Calculated net spin moment per atom and band gap on the k-point mesh of crystals of space group Ima2

Listed below are 12 crystals of space group Ima2 with their net spin moment per atom and band gap on the k-point mesh. The values were calculated in VASP 6.6.1 at the PBE+U level. Gaps under 0.1 eV are given as zero.

| crystal | net moment per atom (μB) | gap on the k-point mesh (eV) |
|---|---|---|
| RbGd2Si4 | 2.11 | 0.0 |
| Ca2VMnO5 | 0.67 | 0.0 |
| Sr2VCrO5 | 0.56 | 0.4 |
| Ba2MnGaO5 | 0.45 | 0.0 |
| Cd2FeNiO5 | 0.44 | 0.0 |
| Sr2MnGaO5 | 0.44 | 0.0 |
| Sr2VInO5 | 0.22 | 0.8 |
| FeCoAg2F7 | 0.18 | 1.6 |
| MgV2CdO7 | 0.00 | 1.7 |
| Li2MnRhF7 | 0.00 | 1.7 |
| Sr2MnInO5 | 0.00 | 1.2 |
| Sr2CrGaO5 | 0.00 | 2.1 |

Where the net spin moment per atom was larger, the band gap on the k-point mesh was usually smaller. The tendency did not hold for Sr2VCrO5 and Cd2FeNiO5. Sr2VCrO5 had a net spin moment per atom of 0.56 μB and a band gap on the k-point mesh of 0.4 eV, while Cd2FeNiO5 had 0.44 μB and 0.0 eV, so the larger net spin moment per atom came with the larger band gap on the k-point mesh.